## Crystals that contain chromium, calculated net spin moment per atom outside the frozen 4f shells and formation energy

Below are the net spin moment per atom outside the frozen 4f shells and formation energy of 6 crystals that contain chromium, as calculated using PBE in VASP. The mean atomic mass is not a calculated result: it follows directly from the chemical formula.

```
crystal             net moment per atom, without frozen 4f (μB)  formation energy (eV/atom)  mean atomic mass (u)
Ho3CrB7 (Cmcm)                                            0.072                       -0.62                  56.6
Er3CrBeS7 (P6_3)                                          0.000                       -1.87                  65.6
ErCr6Pb6 (Cmmm)                                           0.000                        0.37                 132.5
Tm2Cr3Ge4Sn (C2/c)                                        0.200                       -0.22                  90.3
LiDy3Cr2Co (Cmcm)                                         0.986                        0.24                  93.9
Dy4Cr3Si6 (R-3m)                                          0.000                        0.13                  75.0
```

The net spin moment per atom outside the frozen 4f shells and the mean atomic mass do not appear to be related in any consistent way here.